### Crystals that contain silver and their density, bulk modulus and Debye temperature

The table lists 12 crystals that contain silver together with their density, bulk modulus and Debye temperature, as calculated with PBEsol in VASP 6.6.1.

| crystal | structure | density (g/cm³) | bulk modulus (GPa) | elastic Debye temperature (K) |
|---|---|---|---|---|
| InAgS2 | I-42d | 5.0 | 63 | 210.8 |
| NaAgBr2 | P4/mmm | 5.0 | 36 | 180.4 |
| LaMg2Ag | Heusler | 5.3 | 50 | 217.0 |
| Cu3AgBr4 | P-43m | 5.5 | 49 | 140.8 |
| InCd2AgSe4 | I-42m | 5.7 | 53 | 178.7 |
| CuAgBr2 | P4/mmm | 6.6 | 58 | 166.2 |
| AgBr | rock salt | 6.8 | 52 | 147.3 |
| AlAg | I4_1/amd | 6.9 | 103 | 189.1 |
| NiCu2Ag | P4/mmm | 9.8 | 164 | 340.0 |
| AlCuAgPt | Pmmm | 11.5 | 171 | 290.2 |
| CuAgPt2 | P4/mmm | 16.0 | 205 | 250.8 |
| AgPt3 | Cu3Au type | 18.9 | 242 | 269.6 |

- None of the other crystals reaches the bulk modulus of AgPt3, which is 242 GPa, and none goes below that of NaAgBr2, which is 36 GPa.
- On the whole, the density follows the bulk modulus upward, although some crystals may not fit the trend.
- A case that breaks the pattern is InAgS2 next to AgBr. Its bulk modulus is higher, 63 GPa compared with 52 GPa, and still its density is lower, 5.0 g/cm³ compared with 6.8 g/cm³.
- If we take only the 3 crystals that contain platinum, their mean bulk modulus is 206 GPa, while the rest of the table averages 70 GPa.